### Computed formation energies for a set of crystals of space group Imm2 that contain carbon

Using GPAW 26.7.0 with LDA, I calculated the formation energies of 6 crystals of space group Imm2 that contain carbon, and these are the values. Only the mean atomic mass is not a calculated quantity here, since it follows from the formula.

\begin{tabular}{lrr}
\hline
crystal & mean atomic mass (u) & formation energy (eV/atom) \\
\hline
GeSn5C4 & 71.42 & 0.780 \\
Si4GeC & 32.83 & 0.304 \\
Si2Ge3C & 47.68 & 0.201 \\
Si2Ge2SnC & 55.36 & 0.186 \\
HfTaVC3 & 74.40 & -0.677 \\
HfTaNbC3 & 81.40 & -0.812 \\
\hline
\end{tabular}

In general, where the formation energy is higher, the mean atomic mass tends to be lower. An exception to this tendency: GeSn5C4 has a formation energy of 0.780 eV/atom, above the 0.201 eV/atom of Si2Ge3C, but its mean atomic mass (71.42 u) is higher than that of Si2Ge3C (47.68 u).